Band gap, ionisation energy and electron affinity across a set of films with (100) faces

For 6 films with (100) faces, we calculated the band gap, ionisation energy and electron affinity with revTPSS in VASP, and the results are listed in the table. The crystal structures were relaxed beforehand with a different method, PBEsol.

```json
[
  {"crystal": "GePbSeS(100)", "crystal structure": "Pmn2_1", "film": "10.2 Å", "band gap (eV)": 0.5, "ionisation energy (eV)": 4.398, "electron affinity (eV)": 3.9},
  {"crystal": "Cs3H3Br2F4(100)", "crystal structure": "–", "film": "9 Å, Br at the surface", "band gap (eV)": 4.5, "ionisation energy (eV)": 6.391, "electron affinity (eV)": 1.9},
  {"crystal": "YSc2InN4(100)", "crystal structure": "I-4m2", "film": "6.9 Å", "band gap (eV)": 1.0, "ionisation energy (eV)": 3.643, "electron affinity (eV)": 2.7},
  {"crystal": "SiO2(100)", "crystal structure": "P2_1", "film": "4.4 Å", "band gap (eV)": 5.8, "ionisation energy (eV)": 8.395, "electron affinity (eV)": 2.6},
  {"crystal": "Al2InAs2P(100)", "crystal structure": "I-4m2", "film": "8.1 Å", "band gap (eV)": 1.0, "ionisation energy (eV)": 5.213, "electron affinity (eV)": 4.2},
  {"crystal": "PbBr2(100)", "crystal structure": "rutile", "film": "17.6 Å", "band gap (eV)": 2.8, "ionisation energy (eV)": 6.617, "electron affinity (eV)": 3.9}
]
```

If we sort the table by electron affinity, Al2InAs2P(100) comes out on top with 4.2 eV and Cs3H3Br2F4(100) at the bottom with 1.9 eV. In most cases, going to a crystal with a larger electron affinity brings a smaller band gap. A counterexample is Al2InAs2P(100), which has a larger electron affinity than GePbSeS(100) (4.2 eV against 3.9 eV) and still a band gap that is larger (1.0 eV against 0.5 eV).